**Reading a table of mean nearest-neighbour distance and formation energy for crystals that contain arsenic**

We calculated the mean nearest-neighbour distance and formation energy of 14 crystals that contain arsenic with PBEsol, running the calculations in VASP. The table gathers the results.

<table>
<tr><th>crystal</th><th>structure</th><th>mean nearest-neighbour distance (Å)</th><th>formation energy (eV/atom)</th></tr>
<tr><td>Ta2Nb2SbAs4P3</td><td>Cm</td><td>2.57</td><td>-0.57</td></tr>
<tr><td>Sr2Ca2As2O</td><td>I4/mmm</td><td>2.61</td><td>-1.59</td></tr>
<tr><td>PdAs2O6</td><td>P-31m</td><td>1.90</td><td>-1.01</td></tr>
<tr><td>CuAg5As2S8</td><td>C2</td><td>2.31</td><td>-0.10</td></tr>
<tr><td>GaAsTeS2</td><td>Imm2</td><td>2.36</td><td>-0.13</td></tr>
<tr><td>Ga5As4N</td><td>Imm2</td><td>2.26</td><td>-0.25</td></tr>
<tr><td>AsTe</td><td>P6_3/mmc</td><td>2.85</td><td>0.29</td></tr>
<tr><td>In5As4P</td><td>Cm</td><td>2.60</td><td>-0.19</td></tr>
<tr><td>AlGa10InSb8As4</td><td>P1</td><td>2.55</td><td>-0.15</td></tr>
<tr><td>AlIn3As3P</td><td>Pm</td><td>2.51</td><td>-0.26</td></tr>
<tr><td>Ga2In2AsN3</td><td>Cm</td><td>2.09</td><td>0.02</td></tr>
<tr><td>CdHgAs2P2</td><td>C2</td><td>2.42</td><td>0.01</td></tr>
<tr><td>GaSb3As3P</td><td>R3m</td><td>2.58</td><td>0.10</td></tr>
<tr><td>GaIn3AsN3</td><td>Pm</td><td>2.14</td><td>0.03</td></tr>
</table>

Knowing the formation energy of a crystal in this table tells you little about its mean nearest-neighbour distance.